Computed change in volume per atom and distance to the site's neighbours of selected point defects in crystals that contain indium

This table holds calculated change in volume per atom and distance to the site's neighbours for 10 point defects in crystals that contain indium. The calculations used r2SCAN as implemented in VASP 6.6.1.

| crystal | crystal structure | defect | change in volume (%) | mean distance to neighbours (Å) |
|---|---|---|---|---|
| InN | wurtzite | 12.5% Cd | 0.7 | 2.2364 |
| In4As3P | R3m | C-doped, cell of 32 atoms | -3.4 | 2.2393 |
| Sc3InN4 | I4/mmm | 12.5% C | 1.4 | 2.2940 |
| AlGaIn2As4 | R3m | 12.5% Ge | -0.4 | 2.5084 |
| In8As5P3 | P2 | 6.25% Sn | 1.1 | 2.6677 |
| AlInS3 | P6_3/mmc | 12.5% Sn | 0.5 | 2.7249 |
| In6SbAsP4 | Cm | 12.5% Se | 2.5 | 2.7657 |
| GaIn2Sb3 | Imm2 | Sn-doped, cell of 30 atoms | 2.6 | 2.8630 |
| InSb | zinc blende | Y-doped, cell of 32 atoms | 1.2 | 2.9764 |
| CaIn2 | P6_3/mmc | 4.17% Ag | -0.5 | 3.1826 |

Range of the change in volume per atom: from -3.4 % for C-doped In4As3P to 2.6 % for Sn-doped GaIn2Sb3. The change in volume per atom and the distance to the site's neighbours show no consistent connection here. Averaged over the 3 crystals that contain antimony, the change in volume per atom is 2.1 %. Averaged over the others, it is -0.1 %.